Using VASP 6.6.1 at the SCAN level, we obtain the effective hole mass and minimum direct gap for 8 crystals that contain oxygen. The table below summarizes them. We take the crystal structures from relaxations carried out beforehand with r2SCAN.

\begin{tabular}{lrrr}
\hline
crystal & structure & hole mass (mₑ) & minimum direct gap (eV) \\
\hline
ZrHf2TiO8 & Pmm2 & 1.624 & 3.2 \\
Ta3NbO10 & Pmm2 & 1.834 & 2.9 \\
ScInO3 & R-3c & 0.814 & 2.5 \\
SrHfSi3O9 & P-6c2 & 2.817 & 5.5 \\
LuYTa2O8 & P2 & 1.968 & 4.9 \\
SiGeO4 & P-3m1 & 1.940 & 4.7 \\
Sr2TaAlO6 & P4/mmm & 1.262 & 2.0 \\
Sc2Si2O7 & Fd-3m & 1.409 & 4.4 \\
\hline
\end{tabular}

The table shows a general tendency for the minimum direct gap to rise as the effective hole mass rises. Compare Ta3NbO10 with Sc2Si2O7. The effective hole mass of Ta3NbO10 is larger (1.834 mₑ against 1.409 mₑ), while its minimum direct gap is smaller (2.9 eV against 4.4 eV).